Density of states near the Fermi level, change in volume per atom, substitution energy and distance to the site's neighbours across hafnium-doped crystals

Here we report the density of states near the Fermi level, change in volume per atom, substitution energy and distance to the site's neighbours for 15 hafnium-doped crystals, all calculated with r2SCAN using the unnamed code.

```
crystal      crystal structure                      defect  DOS within 0.4 eV of the Fermi level (states/eV per atom)  change in volume (%)  substitution energy (eV)  mean distance to neighbours (Å)
Ta2NbN3                  P-62c  Hf-doped, cell of 36 atoms                                                      0.091                 0.562                     -1.34                             2.21
YZrN2                     R-3m  Hf-doped, cell of 28 atoms                                                      0.215                -0.291                     -0.01                             2.27
TaCo3               Cu3Au type  Hf-doped, cell of 32 atoms                                                      0.835                 0.647                      0.13                             2.58
TaW2Si6                   C2/m  Hf-doped, cell of 45 atoms                                                      0.211                 0.663                      0.42                             2.69
Ta2RuW                  P4/mmm  Hf-doped, cell of 32 atoms                                                      0.454                 0.429                     -0.17                             2.80
TiPt3                 P6_3/mmc  Hf-doped, cell of 32 atoms                                                      0.453                 0.879                     -0.81                             2.80
Ti3Mn8Al                  P3m1  Hf-doped, cell of 36 atoms                                                      1.056                 0.995                      0.21                             2.82
TiAl3               Cu3Au type  Hf-doped, cell of 32 atoms                                                      0.504                 1.064                      0.08                             2.84
ScNi2              cubic Laves  Hf-doped, cell of 24 atoms                                                      0.742                 0.019                      0.12                             2.86
ZrPdAs                   P-62m  Hf-doped, cell of 27 atoms                                                      0.568                -0.172                      0.44                             2.94
ZrNi2Si2                I4/mmm  Hf-doped, cell of 25 atoms                                                      0.573                -0.318                      0.36                             2.97
LaTe                 rock salt  Hf-doped, cell of 32 atoms                                                      0.709                -1.996                      3.71                             3.04
ScOs2                 P6_3/mmc  Hf-doped, cell of 36 atoms                                                      0.847                 0.008                      0.04                             3.07
Zr2PtIr3Si4              P-4m2  Hf-doped, cell of 30 atoms                                                      0.350                -0.187                      0.46                             3.11
NaAu2              cubic Laves  Hf-doped, cell of 24 atoms                                                      0.349                -0.932                      1.71                             3.25
```

- Hf-doped NaAu2 has the largest distance to the site's neighbours in the table, at 3.25 Å, and Hf-doped Ta2NbN3 has the smallest, at 2.21 Å.
- Crystals with a larger distance to the site's neighbours mostly have a higher substitution energy as well.
- The tendency does not hold for Hf-doped ScOs2 and Hf-doped TaW2Si6. Although Hf-doped ScOs2 has a larger distance to the site's neighbours (3.07 Å, against 2.69 Å for Hf-doped TaW2Si6), its substitution energy of 0.04 eV is lower than the 0.42 eV of Hf-doped TaW2Si6.

Each defect energy describes a neutral defect whose atoms come from or go to the pure elements.